The table summarizes BEEF-vdW results from VASP 6.6.1 for the minimum direct gap and ionisation energy of 6 films with (010) faces. The crystal structures had been relaxed beforehand with HSE06.

```
crystal            crystal structure   film  minimum direct gap (eV)  ionisation energy (eV)
SnPb4TeSe4(010)                  R3m  8.7 Å                    0.993                   4.734
Ba2ZnAsN(010)                 P2_1/m  6.2 Å                    0.295                   3.251
BaMgF4(010)                   Cmc2_1  7.3 Å                    6.446                   8.426
Mg2Cd3Te3Se2(010)                 Cm  4.5 Å                    2.282                   5.954
Pb2TeSe(010)                    C2/m  4.4 Å                    1.449                   4.979
Ba3MoO6(010)                    C2/m  6.0 Å                    2.024                   4.576
```

Broadly, crystals with a larger minimum direct gap also tend to have a higher ionisation energy. Still, there are departures from the trend, such as Ba3MoO6(010) and SnPb4TeSe4(010). Here Ba3MoO6(010) has the larger minimum direct gap, at 2.024 eV against 0.993 eV, while its ionisation energy is lower, at 4.576 eV against 4.734 eV.